**Formation energy and band gap of crystals that contain bromine**

For 13 crystals that contain bromine, the formation energy and band gap were calculated with CP2K at the PBEsol level and are given in the table. The mean atomic mass is not a result of the calculations. It follows directly from the chemical formula.

| crystal | structure | mean atomic mass (u) | formation energy (eV/atom) | band gap (eV) |
|---|---|---|---|---|
| RbMgHBr2 | Pmmm | 54.1 | −1.2313 | 3.9 |
| NaMgHBr2 | Pmmm | 41.6 | −1.1341 | 3.4 |
| Ca2I3Br | C2/m | 90.1 | −1.9267 | 3.3 |
| MgAgHBr2 | P2/m | 58.6 | −0.5924 | 2.2 |
| Ca3AsBr3 | Pm-3m | 62.1 | −1.8540 | 1.5 |
| Rb2SeBr6 | Fm-3m | 81.0 | −1.1441 | 1.4 |
| CsSnI2Br | Pmmm | 117.1 | −1.2089 | 1.3 |
| MgCuHBr2 | P2/m | 49.7 | −0.4798 | 1.3 |
| Ni2AsBr | P-6m2 | 68.1 | −0.1010 | 0.0 |
| Cu2H3BrO3 | R-3m | 28.7 | −0.7693 | 0.0 |
| NbCu2BrN2 | P-6m2 | 54.7 | −0.2127 | 0.0 |
| Cu2PBrN2 | P-6m2 | 44.3 | 0.6176 | 0.0 |
| NbWBr2N2 | P-6m2 | 77.4 | 0.0083 | 0.0 |

There is a tendency for the band gap to be smaller in crystals whose formation energy is higher. One exception is MgAgHBr2. Its formation energy is higher than that of CsSnI2Br (−0.5924 eV/atom against −1.2089 eV/atom), but its band gap, 2.2 eV, is larger than that of CsSnI2Br, 1.3 eV. NaMgHBr2 and Ca3AsBr3 also deviate from the trend: NaMgHBr2 has the higher formation energy (−1.1341 eV/atom against −1.8540 eV/atom), but its band gap is larger (3.4 eV against 1.5 eV). The 4 crystals that contain magnesium have a mean band gap of 2.7 eV. For the others, the mean is 0.8 eV.